**Point defects in crystals that contain molybdenum, distance to the site's neighbours and change in volume per atom**

Calculated distance to the site's neighbours and change in volume per atom for 13 point defects in crystals that contain molybdenum (GFN1-xTB, tblite 0.8.0).

```
crystal    crystal structure                                                              defect  mean distance to neighbours (Å)  change in volume (%)
WMoS4                  P-6m2                                          Cr-doped, cell of 24 atoms                            2.338                −2.735
MoS2                P6_3/mmc                    12.5% Nb, +1% biaxial strain in the (0001) plane                            2.413                −0.972
W3MoSe8                 Pmm2                                           S-doped, cell of 24 atoms                            2.423                −0.708
NbMoS4                  Pmma                                          Ta-doped, cell of 24 atoms                            2.453                −0.434
TiMoSe2S2              P-6m2                                          Sc-doped, cell of 24 atoms                            2.461                −0.141
MoSe2               P6_3/mmc  Ta-doped, −2% biaxial strain in the (0001) plane, cell of 24 atoms                            2.531                −0.982
WMo3Se4S4               P3m1                                                            6.25% As                            2.573                −0.805
VWMo2S8                 Pmm2                                                            6.25% As                            2.592                −2.838
WMoSeS3                 P3m1                                                              25% Bi                            2.593                 4.660
WMoSe2S2                P3m1                                                              25% Cl                            2.673                 0.288
ReMo3S8                 Pmm2                                                            6.25% Cl                            2.850                 1.668
Mo4SeS7                   Cm                                                            14.3% Cl                            2.858                 3.350
WMoSe3S                 P3m1                                                              25% Bi                            2.994                 3.131
```

The distance to the site's neighbours broadly follows the change in volume per atom: a larger change in volume per atom usually comes with a larger distance to the site's neighbours. Compare S-doped W3MoSe8 with VWMo2S8 with 6.25% As: S-doped W3MoSe8 has the larger change in volume per atom (−0.708 % against −2.838 %) but the smaller distance to the site's neighbours (2.423 Å against 2.592 Å). Mean change in volume per atom: 1.099 % for the 8 crystals that contain selenium, −1.062 % for the rest. Range of change in volume per atom: from −2.838 % for VWMo2S8 with 6.25% As up to 4.660 % for WMoSeS3 with 25% Bi.